For 9 crystals that contain beryllium, I computed the densities with VASP 6.6.1 at the HSE06 level, and the results are collected in the following table. The mean atomic mass follows directly from the formula and does not depend on the calculations.

```
crystal	mean atomic mass (u)	density (g/cm³)
Be2SiGeAs2P2 (P1)	41	3.81
MgBe2N2 (P-3m1)	14	3.11
HfBe2 (P6/mmm)	66	8.37
MgBe2P2 (P-3m1)	21	2.45
Mg3BeGe4P8 (C2)	39	3.09
BeGeP2 (I-42d)	36	3.44
Be2SiSnSbAs3 (P1)	64	4.88
BeSe (zinc blende)	44	4.30
Be2GeSnP4 (I-4)	42	3.74
```

HfBe2 has the highest density in the table, at 8.37 g/cm³, while MgBe2P2 has the lowest, at 2.45 g/cm³. The table shows a general trend of higher mean atomic masses in crystals with higher densities. Be2SiGeAs2P2 does not fit this tendency: its density is higher than that of Be2GeSnP4 (3.81 g/cm³ against 3.74 g/cm³), yet its mean atomic mass is lower (41 u against 42 u). In a crystal, density follows from two quantities: the mean atomic mass and the volume per atom, the first divided by the second. With u and Å³ as units, multiplication by 1.6605 converts this to g/cm³. Crystals that contain magnesium, of which there are 3, average 2.88 g/cm³ in density, while the others average 4.76 g/cm³. The density does not separate MgBe2N2 and Mg3BeGe4P8 (3.11 g/cm³ against 3.09 g/cm³), but the mean atomic mass does, at 14 u and 39 u.